## Table of change in volume per atom and maximum gap near the Fermi level for silicon-doped crystals

For 17 silicon-doped crystals, the change in volume per atom and maximum gap near the Fermi level were calculated with PBEsol using VASP 6.6.1 and are given below.

| crystal | crystal structure | defect | change in volume (%) | max. gap near the Fermi level (eV) |
|---|---|---|---|---|
| AlGa2Sb3 | I-4m2 | Si-doped, −1% biaxial strain in the (001) plane, cell of 30 atoms | 0.661 | 0.29 |
| Ga4As3P | P-43m | Si-doped, cell of 32 atoms | 0.476 | 0.71 |
| InAlN2 | P3m1 | Si-doped, cell of 32 atoms | 0.070 | 0.35 |
| Al2CdS4 | spinel | Si-doped, cell of 28 atoms | −0.028 | 1.42 |
| Ga2InP3 | I-4m2 | Si-doped, cell of 30 atoms | −0.146 | 1.11 |
| AlGaInP3 | P3m1 | Si-doped, cell of 36 atoms | −0.327 | 0.95 |
| ScAl2GaN4 | Pm | Si-doped, cell of 32 atoms | −0.367 | 2.55 |
| Ga5InP6 | Pmm2 | Si-doped, cell of 24 atoms | −0.486 | 1.08 |
| AlGa2AsP2 | P3m1 | Si-doped, cell of 24 atoms | −0.567 | 1.12 |
| B3BiSbAs | P3m1 | Si-doped, cell of 24 atoms | −0.710 | 0.46 |
| ScGaInN3 | P3m1 | Si-doped, cell of 24 atoms | −1.143 | 1.10 |
| Al2SbP | P-4m2 | Si-doped, cell of 32 atoms | −1.635 | 0.33 |
| AlGa4Sb5 | Cm | Si-doped, cell of 30 atoms | −1.924 | 0.40 |
| AlGaSbAs | R3m | Si-doped, cell of 28 atoms | −2.112 | 0.33 |
| KBiF6 | P4_2/mcm | Si-doped, cell of 32 atoms | −3.048 | 5.18 |
| LiZnSb | half-Heusler | Si-doped, cell of 24 atoms | −3.186 | 0.55 |
| GeSnO4 | Pmn2_1 | Si-doped, cell of 24 atoms | −5.231 | 1.35 |

A plot of the change in volume per atom against the maximum gap near the Fermi level would show no clear trend for this set. The change in volume per atom ranges from −5.231 % for Si-doped GeSnO4 to 0.661 % for Si-doped AlGa2Sb3. The 10 crystals that contain gallium have a mean change in volume per atom of −0.594 %. For the others, the mean is −1.967 %.